Fermi velocities of crystals of three elements

Below are Fermi velocities of 8 crystals of three elements. They come from r2SCAN calculations run in GPAW 26.7.0. The geometries used here were relaxed with PBEsol first. The formula of each crystal fixes its mean atomic mass. The calculations play no part in it.

```
crystal  structure  mean atomic mass (u)  mean Fermi velocity (×10⁵ m/s)
HgGeBi2       P3m1                172.79                            4.30
BaMg2Tl    Heusler                 97.58                            8.18
CuAgPd2    Heusler                 96.06                            3.73
Ti2MnIr     P4/mmm                 85.72                            4.08
LiAgPd2    Heusler                 81.91                            4.27
TaNbC2        R-3m                 74.47                            7.87
NbSnC2       P-4m2                 58.91                            4.43
B2SbN         P3m1                 39.35                            4.48
```

For the Fermi velocity, CuAgPd2 marks the low end of the table and BaMg2Tl the high end. In these data, the mean atomic mass does not follow the Fermi velocity in any clear way. A similar Fermi velocity does not mean a similar mean atomic mass. HgGeBi2 and LiAgPd2 have 4.30 ×10⁵ m/s and 4.27 ×10⁵ m/s, but 172.79 u and 81.91 u.